The density and volume per atom of 6 crystals of four elements are given in the table below. None of these values is measured: each was calculated with SevenNet-0 in SevenNet 0.13.0.

```json
[
  {"crystal": "YHf2InO7", "structure": "C2", "density (g/cm³)": 6.35, "volume per atom (Å³)": 15.99},
  {"crystal": "Sr2ScBiO6", "structure": "P4/mmm", "density (g/cm³)": 5.92, "volume per atom (Å³)": 14.73},
  {"crystal": "LiTi2BiO6", "structure": "P4/mmm", "density (g/cm³)": 5.76, "volume per atom (Å³)": 11.76},
  {"crystal": "Na2TaNbO6", "structure": "R-3", "density (g/cm³)": 5.61, "volume per atom (Å³)": 12.31},
  {"crystal": "BaSr2Ti3O9", "structure": "Cmmm", "density (g/cm³)": 5.29, "volume per atom (Å³)": 12.56},
  {"crystal": "Rb2SrPbBr6", "structure": "P2_1/c", "density (g/cm³)": 3.93, "volume per atom (Å³)": 39.99}
]
```

In this table there is no clear relationship between the volume per atom and the density. The density of a crystal can be found by dividing its mean atomic mass by its volume per atom. If the mass is in u and the volume in Å³, the result is multiplied by 1.6605 to convert it to g/cm³.

Rb2SrPbBr6 comes out with the largest volume per atom in the table, 39.99 Å³, whilst LiTi2BiO6 has the smallest volume per atom, 11.76 Å³. The mean volume per atom is 22.43 Å³ for the 3 crystals that contain strontium and 13.35 Å³ for all the others.